Calculated maximum gap near the Fermi level and change in volume per atom of point defects in crystals that contain silicon

The following table contains the calculated maximum gap near the Fermi level and change in volume per atom for 10 point defects in crystals that contain silicon. All values were obtained with r2SCAN in VASP 6.6.1.

| crystal | crystal structure | defect | max. gap near the Fermi level (eV) | change in volume (%) |
|---|---|---|---|---|
| Si7Ge | P-43m | Sn-doped, cell of 32 atoms | 0.6 | 1.512 |
| Si13Ge3 | R3m | As-doped, cell of 32 atoms | 0.3 | -0.205 |
| SiO2 | P4_2/mnm | Li-doped, cell of 24 atoms | 6.0 | 2.325 |
| Si5GeSnC5 | R3 | B-doped, cell of 24 atoms | 1.7 | -2.934 |
| ZrSiO4 | I4_1/amd | 25% Sc | 5.2 | 0.045 |
| Si3N4 | Fd-3m | 16.7% Sb | 2.5 | 11.759 |
| HfSiC2 | R3m | B-doped, cell of 28 atoms | 1.2 | -1.929 |
| Mg2Si | antifluorite | Ge-doped, cell of 24 atoms | 0.4 | 0.136 |
| ThSiO4 | I4_1/amd | Y-doped, cell of 48 atoms | 5.7 | -0.925 |
| SiGe5N8 | Pm | 20% In | 1.7 | 6.701 |

Of the crystals in the table, Si3N4 with 16.7% Sb had the largest change in volume per atom (11.759 %) and B-doped Si5GeSnC5 the smallest change in volume per atom (-2.934 %). The maximum gap near the Fermi level and the change in volume per atom did not show any consistent trend with respect to each other in this set.